# Calculated gap between filled and empty levels, maximum shift of a host atom and outward shift of the neighbours of point defects in crystals that contain selenium

Listed: gap between filled and empty levels, maximum shift of a host atom and outward shift of the neighbours of 8 point defects in crystals that contain selenium, computed with PBEsol in VASP.

```
crystal      crystal structure                                                                 defect  gap between filled and empty levels (eV)  max. shift of a host atom (Å)  mean outward shift of neighbours (Å)
PtSe2                        –                             Pt-on-Se antisite, sheet, cell of 36 atoms                                      1.39                           0.04                                 0.007
Zn5Cd3Se4S4                 Cm                      Zn-on-Cd antisite (site 1 of 3), cell of 32 atoms                                      1.10                           0.16                                -0.140
PtSn3SeS7                  R3m                                    Pt-on-Sn antisite, cell of 24 atoms                                      0.72                           0.18                                -0.182
Cd6TeSe3S2                  Pm                       S-on-Se antisite (site 3 of 3), cell of 24 atoms                                      0.29                           0.10                                -0.078
InAgSe2                  I-42d                                    Se-on-Ag antisite, cell of 32 atoms                                      0.00                           0.78                                 0.061
Mg2HgTe2Se               I-4m2  Mg vacancy, +2.4% biaxial strain in the (001) plane, cell of 29 atoms                                      0.00                           0.38                                -0.151
TlBiSe2                   R-3m                                    Bi-on-Tl antisite, cell of 28 atoms                                      0.00                           0.18                                -0.171
MgHgTeSe                   R3m                                    Mg-on-Te antisite, cell of 28 atoms                                      0.00                           1.88                                -0.148
```

A mean gap between filled and empty levels of 0.10 eV is found for the 3 crystals that contain tellurium, against 0.64 eV for the rest. A tendency is seen: as the maximum shift of a host atom rises, the gap between filled and empty levels mostly falls. Against this trend, the gap between filled and empty levels of the Zn-on-Cd antisite in Zn5Cd3Se4S4 (1.10 eV) is larger than that of the S-on-Se antisite in Cd6TeSe3S2 (0.29 eV), even though the maximum shift of a host atom of the Zn-on-Cd antisite in Zn5Cd3Se4S4 (0.16 Å) is larger than that of the S-on-Se antisite in Cd6TeSe3S2 (0.10 Å).